## Calculated mean nearest-neighbour distance and density for crystals that contain tantalum

Listed are 11 crystals that contain tantalum with their mean nearest-neighbour distance and density, as calculated with PBEsol in the unnamed code.

```json
[
  {"crystal": "TaCuW2 (F-43m)", "mean nearest-neighbour distance (Å)": 2.707, "density (g/cm³)": 16.638},
  {"crystal": "Ta5W3C8 (R-3m)", "mean nearest-neighbour distance (Å)": 2.196, "density (g/cm³)": 15.108},
  {"crystal": "Ta8C5 (R-3m)", "mean nearest-neighbour distance (Å)": 2.170, "density (g/cm³)": 14.950},
  {"crystal": "HfTa7C5 (R3m)", "mean nearest-neighbour distance (Å)": 2.173, "density (g/cm³)": 14.708},
  {"crystal": "Ta2F (Fmmm)", "mean nearest-neighbour distance (Å)": 2.064, "density (g/cm³)": 13.441},
  {"crystal": "Ta2CrRuN2 (P4mm)", "mean nearest-neighbour distance (Å)": 2.072, "density (g/cm³)": 13.313},
  {"crystal": "Hf2TaNbGe4 (Pmmm)", "mean nearest-neighbour distance (Å)": 2.660, "density (g/cm³)": 11.075},
  {"crystal": "TaPbS2 (P6_3/mmc)", "mean nearest-neighbour distance (Å)": 2.569, "density (g/cm³)": 8.859},
  {"crystal": "TaGe (zinc blende)", "mean nearest-neighbour distance (Å)": 2.502, "density (g/cm³)": 8.730},
  {"crystal": "LiTa2CuO6 (R32)", "mean nearest-neighbour distance (Å)": 1.969, "density (g/cm³)": 8.166},
  {"crystal": "TaVSi2AsP (P4mm)", "mean nearest-neighbour distance (Å)": 2.510, "density (g/cm³)": 7.560}
]
```

The density and the mean nearest-neighbour distance show no clear relation in this table.